The table lists the shear modulus, elastic constant C44 and density of 12 crystals of space group R32, calculated with MACE-MPA-0 in MACE.

```
crystal     shear modulus (GPa)  C44 (GPa)  density (g/cm³)
SrGeS3                        7      16.19              3.5
Ag5Sn                        19      18.45              9.6
AlInS3                       30      24.95              3.9
Ga3InB4O12                   71      44.43              4.8
ScIn3O6                      65      63.14              6.2
GaInO3                       72      66.25              6.7
Nb3CN2                      123      74.91              7.9
AlFeO3                       87      82.21              4.5
MgGeO3                       93      90.81              4.8
ScCrO3                       86      95.70              4.3
AlGaO3                      117     104.98              5.1
Ta3Nb3Si2                   112     121.43             11.0
```

As a tendency, the shear modulus is higher in those crystals whose elastic constant C44 is higher. The tendency does not hold for ScCrO3 and Nb3CN2. Although ScCrO3 has a higher elastic constant C44 (95.70 GPa, compared with 74.91 GPa), its shear modulus is lower: 86 GPa against 123 GPa. No crystal here exceeds Ta3Nb3Si2 in elastic constant C44, and none falls below SrGeS3.